# Table of maximum zone-centre phonon frequency without LO shift, lattice parameter a, minimum optical phonon frequency and density for crystals of the NiAs type

The following table holds results for 6 crystals of the NiAs type, namely their maximum zone-centre phonon frequency without LO shift, lattice parameter a, minimum optical phonon frequency and density. These were computed with HSE06 in the unnamed code.

| crystal | max. phonon at Γ, no LO shift (cm⁻¹) | a (Å) | min. optical phonon at Γ (cm⁻¹) | density (g/cm³) |
|---|---|---|---|---|
| InSn | 129 | 4.601 | 71.26 | 6.674 |
| PdTe | 174 | 4.156 | 76.68 | 9.082 |
| ThBi | 124 | 4.507 | 82.13 | 10.564 |
| PtAs | 183 | 3.832 | 30.82 | 12.812 |
| AuSn | 158 | 4.363 | 50.18 | 11.391 |
| NiSn | 264 | 3.925 | 134.32 | 8.717 |

The maximum zone-centre phonon frequency without LO shift ranges from 124 cm⁻¹ for ThBi to 264 cm⁻¹ for NiSn. Across most of the table, the crystals with a higher maximum zone-centre phonon frequency without LO shift are the ones with a smaller lattice parameter a. This does not hold for InSn and ThBi. Although InSn has the higher maximum zone-centre phonon frequency without LO shift of the two (129 cm⁻¹ against 124 cm⁻¹), its lattice parameter a is larger, at 4.601 Å against 4.507 Å.